For 11 point defects in crystals that contain molybdenum we now have defect formation energy and maximum shift of a host atom, calculated at the r2SCAN+rVV10 level in VASP. They are all in the table.

| crystal | crystal structure | defect | defect formation energy (eV) | max. shift of a host atom (Å) |
|---|---|---|---|---|
| Mo4Te6SeS | P3m1 | S-on-Mo antisite (site 4 of 4), cell of 36 atoms | 4.510 | 0.336 |
| TaReMo2S8 | Pmm2 | Re interstitial, cell of 25 atoms | 4.449 | 0.196 |
| NbMoTe2Se2 | P-6m2 | Mo-on-Te antisite, cell of 24 atoms | 3.731 | 0.187 |
| Nb2WMoS8 | Pmm2 | Mo-on-S antisite (site 4 of 4), cell of 24 atoms | 3.970 | 0.169 |
| TaMoTe2Se2 | P3m1 | Te-on-Se antisite (next to 3 Mo), cell of 24 atoms | 0.452 | 0.113 |
| TaW2MoSe8 | Pmm2 | W-on-Se antisite (site 1 of 4), cell of 24 atoms | 4.580 | 0.099 |
| WMo3Te8 | Imm2 | Te vacancy (site 3 of 4), cell of 23 atoms | 3.059 | 0.089 |
| MoS2 | P6_3/mmc | Mo-on-S antisite, cell of 24 atoms | 8.223 | 0.068 |
| NbW2MoSe8 | Pmm2 | Se vacancy (next to 1 Mo and 2 W), cell of 23 atoms | 3.481 | 0.063 |
| Mo2TeS3 | P3m1 | Mo-on-Te antisite, cell of 24 atoms | 3.488 | 0.062 |
| MoSe2 | P6_3/mmc | Mo vacancy, cell of 23 atoms | 5.617 | 0.038 |

Knowing the maximum shift of a host atom here doesn't tell you much about the defect formation energy. The maximum shift of a host atom of the S-on-Mo antisite in Mo4Te6SeS is largest in the table at 0.336 Å, while that of the Mo vacancy in MoSe2 is smallest at 0.038 Å. The defects are neutral, and their energies are for atoms exchanged with the pure elements.